# Table of Fermi velocity, maximum atomic spin moment and degree of spin polarisation near the Fermi level for crystals of four elements

We calculated the Fermi velocity, maximum atomic spin moment and degree of spin polarisation near the Fermi level of 6 crystals of four elements with PBEsol. The calculations were run in FLEUR, and the results are collected in the table below. The mean atomic mass listed here follows from the formula alone and is not an output of the calculations.

| crystal | mean Fermi velocity (×10⁵ m/s) | max. spin moment of an atom (μB) | degree of spin polarisation (%) | mean atomic mass (u) |
|---|---|---|---|---|
| HfFeCoNi (P4mm) | 2.26 | 2.6 | 64.4 | 87.99 |
| MnNiRhSn (F-43m) | 4.07 | 3.6 | 31.8 | 83.81 |
| MnCoNiGe (F-43m) | 2.89 | 3.1 | 44.8 | 61.30 |
| ErYInCd (F-43m) | 0.61 | 2.4 | 84.9 | 120.85 |
| MnCoNiPd (Pmm2) | 2.68 | 3.2 | 37.1 | 69.75 |
| ErYZnCd (F-43m) | 0.72 | 2.4 | 82.8 | 108.49 |

Broadly, the maximum atomic spin moment moves against the degree of spin polarisation near the Fermi level: a higher degree of spin polarisation near the Fermi level mostly goes with a smaller maximum atomic spin moment. The 3 crystals that contain manganese have a mean maximum atomic spin moment of 3.3 μB. For the others the mean is 2.5 μB.